# Computed values of lattice parameter a, Young's modulus, transverse speed of sound and Poisson's ratio for crystals of space group C2/m

Values of lattice parameter a, Young's modulus, transverse speed of sound and Poisson's ratio are given for 7 crystals of space group C2/m. All were obtained from PBEsol calculations performed with SIESTA.

```
crystal	a (Å)	Young's modulus (GPa)	transverse speed of sound (km/s)	Poisson's ratio
TiO2	12.1918	168	4.09	0.35
Ca2LaTaO6	9.8860	126	2.82	0.35
NaCu3S2	14.3349	58	2.13	0.32
HfZn3AlGa2	9.4600	130	2.66	0.25
HfTiSn2S8	12.2593	66	2.43	0.24
Sc2AlInN4	10.2647	323	4.89	0.24
Mg3ZnSe4	12.7708	108	3.06	0.23
```

The transverse speed of sound and the Young's modulus tend to increase together across the table. Mg3ZnSe4 departs from this tendency: its transverse speed of sound is higher than that of HfZn3AlGa2 (3.06 km/s against 2.66 km/s), yet its Young's modulus is lower (108 GPa against 130 GPa). The highest and lowest values of the transverse speed of sound are those of Sc2AlInN4 (4.89 km/s) and NaCu3S2 (2.13 km/s). Some of the crystals considered exist only on paper, and calculations of this type do not show whether all of them can be produced.